**Young's modulus, bulk modulus, mean nearest-neighbour distance and minimum optical phonon frequency of crystals of space group Pm that contain selenium**

The Young's modulus, bulk modulus, mean nearest-neighbour distance and minimum optical phonon frequency shown here were obtained from PET-OMat-S+D3(BJ) calculations in UPET for 20 crystals of space group Pm that contain selenium.

```
crystal        Young's modulus (GPa)  bulk modulus (GPa)  mean nearest-neighbour distance (Å)  min. optical phonon at Γ (cm⁻¹)
HfSn3Se4S4                      46.1               32.67                                2.618                            37.35
InSb3Te4Se2                     46.8               40.79                                2.919                            48.84
Mg3HgSe4                        38.8               49.14                                2.574                            24.47
InSb3Te3Se3                     49.2               40.01                                2.867                            46.81
Mo4Te3SeS4                      74.1               50.63                                2.485                            19.00
Mn2Cd4Te3Se3                    32.7               44.35                                2.637                            22.48
MnCdCu4Si2Se8                   62.9               68.19                                2.354                            34.57
SiSnSe2S2                       49.5               36.50                                2.439                            91.70
Sb4Te4SeS                       47.4               33.33                                2.884                            43.02
As3PSe6                         44.3               31.45                                2.476                            55.17
WMoTe2Se2                       75.1               50.10                                2.593                            87.79
ZrSnSe2S2                       49.5               36.72                                2.598                            48.43
WMoSe2S2                        93.2               61.41                                2.443                           120.81
ZnCdCu4Si2Se8                   70.7               69.15                                2.351                            35.84
Mg4Te2SeS                       33.3               43.32                                2.556                            29.92
Mn3HgSeS3                       39.8               56.99                                2.439                            21.57
CdCu4HgSi2Se8                   59.9               67.24                                2.369                            24.01
Mg3HgSeS3                       43.6               55.35                                2.469                            25.25
Mg4TeSe2S                       39.9               47.23                                2.526                            44.84
ScSb3Te5Se                      47.3               34.14                                2.877                            43.21
```

InSb3Te4Se2 had the largest mean nearest-neighbour distance of all the crystals, 2.919 Å, whereas the mean nearest-neighbour distance of ZnCdCu4Si2Se8 was the smallest, 2.351 Å. When the crystals were compared, those with a higher bulk modulus mostly had a smaller mean nearest-neighbour distance. An exception to this was Mn2Cd4Te3Se3: its bulk modulus (44.35 GPa) was higher than that of As3PSe6 (31.45 GPa), but its mean nearest-neighbour distance (2.637 Å) was larger than that of As3PSe6 (2.476 Å).